Surface energy and work function across a set of films with (11-20) faces

The table gives calculated values of the surface energy and work function for 10 films with (11-20) faces. The calculations were done in VASP with PBE.

| crystal | crystal structure | film | surface energy (J/m²) | work function (eV) |
|---|---|---|---|---|
| PtTe2(11-20) | CdI2 type | 4.1 Å | 0.488 | 4.2 |
| Os(11-20) | hcp | 12.4 Å | 4.109 | 4.8 |
| ZrHfCN(11-20) | R3m | 6.5 Å | 3.036 | 3.3 |
| Bi(11-20) | R-3m | 13.7 Å | 0.380 | 4.0 |
| NiPd(11-20) | R-3m | 8.1 Å | 1.674 | 4.6 |
| AlNi(11-20) | R-3m | 5.5 Å | 1.641 | 4.3 |
| Ag(11-20) | hcp | 8.8 Å | 0.818 | 4.1 |
| Nb2CN(11-20) | R-3m | 7.9 Å | 2.614 | 3.7 |
| ZrHf3CN3(11-20) | R3m | 8.1 Å | 2.905 | 3.2 |
| CuAu(11-20) | WC type | 4.3 Å | 0.987 | 5.0 |

Of the crystals in the table, CuAu(11-20) has the largest work function, at 5.0 eV, and ZrHf3CN3(11-20) has the smallest work function, at 3.2 eV. No clear tendency links the surface energy to the work function in these results. If the table is split, the 3 crystals that contain carbon give a mean work function of 3.4 eV, and the remaining crystals give 4.4 eV.